The table lists density of states near the Fermi level and maximum atomic spin moment for 6 films with (100) faces, all calculated with r2SCAN in VASP. Before these calculations, all crystal structures had been relaxed with PBE.

```
crystal           crystal structure                     film  DOS within 0.2 eV of the Fermi level (states/eV per atom)  max. spin moment of an atom (μB)
AlCo3Ni2Ir2(100)                  –  10 Å, Al at the surface                                                       0.92                              2.01
YTiSi(100)                   P4/nmm                    6.1 Å                                                       0.72                              0.94
VAl3(100)                    I4/mmm                    7.5 Å                                                       0.49                              1.70
ZrTiCoSi2(100)                I-4m2                    5.7 Å                                                       0.47                              1.31
MnGaGe(100)                  P4/nmm                    7.9 Å                                                       0.47                              3.45
TiWO4(100)                     Imm2                    8.0 Å                                                       0.18                              1.23
```

Across these crystals, maximum atomic spin moment and density of states near the Fermi level do not follow each other in any evident way. Looking down the density of states near the Fermi level column, the values run from 0.18 states/eV per atom for TiWO4(100) to 0.92 states/eV per atom for AlCo3Ni2Ir2(100).